Computed Fermi velocity, c-axis Drude plasma energy and c-axis product of resistivity and mean free path for a set of crystals of space group R3m

This section turns to 9 crystals of space group R3m, whose Fermi velocity, c-axis Drude plasma energy and c-axis product of resistivity and mean free path were computed with PBE as implemented in VASP and are listed in the table that follows.

```
crystal  mean Fermi velocity (×10⁵ m/s)  c-axis Drude plasma energy (eV)  c-axis product of resistivity and mean free path (×10⁻¹⁶ Ω m²)
VWCO                              4.022                              1.6                                                            88.7
NbCrCN                            4.010                              3.1                                                            24.5
TaNbCN                            7.712                              4.3                                                            20.6
VWPC                              3.419                              3.2                                                            18.4
WMoN                              3.883                              3.8                                                            13.4
TiMoC                             2.553                              3.5                                                            12.0
TiMoN                             3.654                              4.1                                                            11.3
CoNi2Pt                           2.863                              5.0                                                             9.3
CoNi2Pd                           2.745                              5.4                                                             8.6
```

In most cases, a crystal whose c-axis product of resistivity and mean free path is larger than that of another also has the higher Fermi velocity of the two, though some pairs depart from this pattern. TiMoC runs against this tendency: its c-axis product of resistivity and mean free path of 12.0 ×10⁻¹⁶ Ω m² is larger than that of CoNi2Pt (9.3 ×10⁻¹⁶ Ω m²), yet its Fermi velocity, 2.553 ×10⁵ m/s, is lower than the 2.863 ×10⁵ m/s found for CoNi2Pt. Taken as a group, the 4 crystals that contain nitrogen show a mean Fermi velocity of 4.815 ×10⁵ m/s, compared with 3.120 ×10⁵ m/s for the others.